Using VASP and the PBEsol method, we computed the entropy at 298 K, density, Grüneisen parameter and linear thermal expansion coefficient at 300 K for 8 crystals of space group R-3m, and the table gathers them in one place.

<table>
<tr><th>crystal</th><th>entropy at 298 K (J/(K·mol of atoms))</th><th>density (g/cm³)</th><th>Grüneisen parameter at 300 K</th><th>linear thermal expansion at 300 K (×10⁻⁶/K)</th></tr>
<tr><td>ZnGeN2</td><td>20.19</td><td>7.25</td><td>2.3</td><td>12</td></tr>
<tr><td>ScAlIn2N4</td><td>19.11</td><td>6.64</td><td>2.0</td><td>10</td></tr>
<tr><td>NbV2B6</td><td>11.58</td><td>5.83</td><td>1.6</td><td>6</td></tr>
<tr><td>NaSbTe2</td><td>46.52</td><td>5.38</td><td>1.5</td><td>21</td></tr>
<tr><td>K3Cu3P2</td><td>37.47</td><td>3.41</td><td>1.5</td><td>28</td></tr>
<tr><td>RbScSe2</td><td>38.80</td><td>4.48</td><td>1.4</td><td>16</td></tr>
<tr><td>NaCoO2</td><td>15.14</td><td>5.10</td><td>1.4</td><td>10</td></tr>
<tr><td>Ti2VB6</td><td>9.43</td><td>4.80</td><td>1.3</td><td>5</td></tr>
</table>

Crystals with a higher density tend to have a larger Grüneisen parameter as well. One exception is NaCoO2. Its density of 5.10 g/cm³ is higher than the 3.41 g/cm³ of K3Cu3P2, but its Grüneisen parameter, at 1.4, is smaller than that of K3Cu3P2, at 1.5.